Quantum ESPRESSO 7.5 calculations with PBEsol give the mean nearest-neighbour distance, electron affinity, minimum direct gap and ionisation energy of the 12 films that contain indium listed here.

| crystal | crystal structure | film | mean nearest-neighbour distance (Å) | electron affinity (eV) | minimum direct gap (eV) | ionisation energy (eV) |
|---|---|---|---|---|---|---|
| Sc3AlInN5(010) | Cm | 8.9 Å | 2.13 | 2.601 | 1.526 | 4.1 |
| InBP2(11-20) | R3m | 5.4 Å | 2.07 | 4.098 | 0.446 | 4.3 |
| ScInN2(10-10) | R-3m | 3.8 Å | 2.12 | 4.021 | 0.425 | 4.4 |
| GaInAs2(100) | Pmn2_1 | 8.3 Å | 2.49 | 3.944 | 1.023 | 5.0 |
| In5As4P(11-20) | R3m | 6.4 Å | 2.60 | 4.570 | 0.732 | 5.0 |
| InCuSe2(11-20) | P3m1 | 4.1 Å | 2.38 | 4.028 | 1.026 | 5.1 |
| In2CS(11-20) | R3m | 3.8 Å | 2.20 | 4.182 | 1.530 | 5.2 |
| Al3GaIn2As3P3(010) | Cm | 18.2 Å | 2.41 | 4.238 | 1.296 | 5.2 |
| Ga3InP4(010) | Cm | 9.8 Å | 2.36 | 4.364 | 1.290 | 5.3 |
| AlGaInN3(100) | P2_1 | 14.7 Å | 1.93 | 4.123 | 1.468 | 5.6 |
| Al3Ga2InN6(010) | Cm | 4.8 Å | 1.85 | 4.236 | 1.469 | 5.7 |
| In2O3(100) | Pbcn | 4.0 Å | 2.10 | 5.115 | 1.028 | 6.1 |

Where the electron affinity is larger, the ionisation energy is usually higher too. Counter to this, the ionisation energy of In5As4P(11-20) (5.0 eV) is lower than that of AlGaInN3(100) (5.6 eV), although In5As4P(11-20) has the larger electron affinity (4.570 eV against 4.123 eV). Crystals that contain nitrogen (4 in total) average 3.745 eV in electron affinity, the others 4.317 eV.